Minimum direct gap and formation energy of crystals that contain copper

Listed below are the minimum direct gap and formation energy of 20 crystals that contain copper. The values were calculated with VASP at the PBE+D3(BJ) level.

| crystal | minimum direct gap (eV) | formation energy (eV/atom) |
|---|---|---|
| InCuP2Se6 (P-31c) | 0.2 | -0.1881 |
| CuAuICl (Pmm2) | 0.2 | -0.1051 |
| CuAuBr2 (P-4m2) | 0.3 | -0.1032 |
| CuBiI2Br2 (P2/m) | 0.4 | -0.6254 |
| CuAgS (Cmcm) | 0.6 | -0.1086 |
| CuCl (zinc blende) | 0.6 | -0.3905 |
| CuAsPCl (P3m1) | 0.6 | -0.1643 |
| CuCl (wurtzite) | 0.7 | -0.3890 |
| CuBiSbCl (P3m1) | 0.7 | -0.1240 |
| CuBiCl4 (C2/m) | 0.7 | -0.7818 |
| InCuP2O6 (C2) | 0.7 | -1.4983 |
| GaCuCl4 (P2/m) | 0.7 | -0.8750 |
| InCuCl4 (R-3m) | 0.9 | -0.7369 |
| AlCuSe2 (I-42d) | 1.1 | -0.5737 |
| YCuS2 (Pnma) | 1.1 | -1.4311 |
| CuCl (I4_1/amd) | 1.4 | -0.3844 |
| AlCuBr2Cl2 (Cm) | 1.6 | -1.0389 |
| Cu2WS4 (P-42m) | 1.7 | -0.4496 |
| LuCuCl2F2 (P4mm) | 1.8 | -2.3261 |
| KCuH2O2 (C2) | 2.4 | -0.9782 |

As a general tendency, crystals whose formation energy is higher have a smaller minimum direct gap. This tendency is not followed by Cu2WS4 and InCuP2O6. Although the formation energy of Cu2WS4 is higher (-0.4496 eV/atom against -1.4983 eV/atom), its minimum direct gap of 1.7 eV is larger than the 0.7 eV of InCuP2O6. The upper end of the formation energy range is occupied by CuAuBr2 (-0.1032 eV/atom) and the lower end by LuCuCl2F2 (-2.3261 eV/atom).